Elastic constant C44 and shear modulus of crystals that contain indium from calculation

For this numerical experiment the elastic constant C44 and shear modulus of 9 crystals that contain indium were calculated with optB88-vdW, using SIESTA 5.4.2, and the results are collected in the following table.

\begin{tabular}{lrr}
\hline
crystal & C44 (GPa) & shear modulus (GPa) \\
\hline
ScAlInN3 (P3m1) & 103.36 & 118.3 \\
Y2InN3 (P-3m1) & 72.17 & 87.6 \\
InAs (zinc blende) & 31.44 & 23.7 \\
InF3 (R-3c) & 37.24 & 22.9 \\
In2SbP (P3m1) & 17.11 & 20.6 \\
GaInS2 (R3m) & 10.22 & 17.5 \\
In2SeS (R3m) & 11.89 & 15.8 \\
Mg2InAgSe4 (I-42m) & 18.66 & 13.1 \\
Cs2InAgBr6 (Fm-3m) & 9.34 & 10.3 \\
\hline
\end{tabular}

The calculated shear modulus reaches its largest value for ScAlInN3, namely 118.3 GPa, and its smallest for Cs2InAgBr6, namely 10.3 GPa. On the whole, the elastic constant C44 is higher where the shear modulus is higher, even if not every pair of crystals follows this pattern. One pair that departs from this trend is GaInS2 and Mg2InAgSe4. Although the shear modulus of GaInS2 is higher (17.5 GPa compared with 13.1 GPa), its elastic constant C44 of 10.22 GPa is lower than the 18.66 GPa found for Mg2InAgSe4.